Here we have 6 crystals that contain ruthenium. Their volume per atom, Fermi velocity and density of states near the Fermi level were computed with PBE+D3(BJ), using the unnamed code. The formula alone gives the mean atomic mass, so that column does not depend on the calculations.

| crystal | structure | volume per atom (Å³) | mean Fermi velocity (×10⁵ m/s) | DOS within 0.2 eV of the Fermi level (states/eV per atom) | mean atomic mass (u) |
|---|---|---|---|---|---|
| RhRu3 | Cu3Au type | 13.52 | 6.20 | 0.97 | 101.5 |
| IrRu3 | Cu3Au type | 13.65 | 6.61 | 0.93 | 123.9 |
| PdRu3 | Cu3Au type | 13.73 | 5.11 | 1.19 | 102.4 |
| AgRu3 | Cu3Au type | 14.28 | 3.58 | 1.38 | 102.8 |
| NbRu3 | Cu3Au type | 14.36 | 4.95 | 1.10 | 99.0 |
| RuSe2 | CdI2 type | 18.82 | 2.91 | 1.22 | 86.3 |

There is a clear tendency in the table for a larger volume per atom to come with a lower Fermi velocity. The tendency does not hold for IrRu3 compared with RhRu3. Although the volume per atom of IrRu3 is larger, at 13.65 Å³ against 13.52 Å³, its Fermi velocity of 6.61 ×10⁵ m/s is higher than the 6.20 ×10⁵ m/s of RhRu3. IrRu3 and PdRu3 have nearly the same volume per atom (13.65 Å³ and 13.73 Å³), but clearly different Fermi velocities: 6.61 ×10⁵ m/s against 5.11 ×10⁵ m/s. Looking at the Fermi velocity, IrRu3 sits at the top with 6.61 ×10⁵ m/s, while RuSe2 is at the bottom with 2.91 ×10⁵ m/s.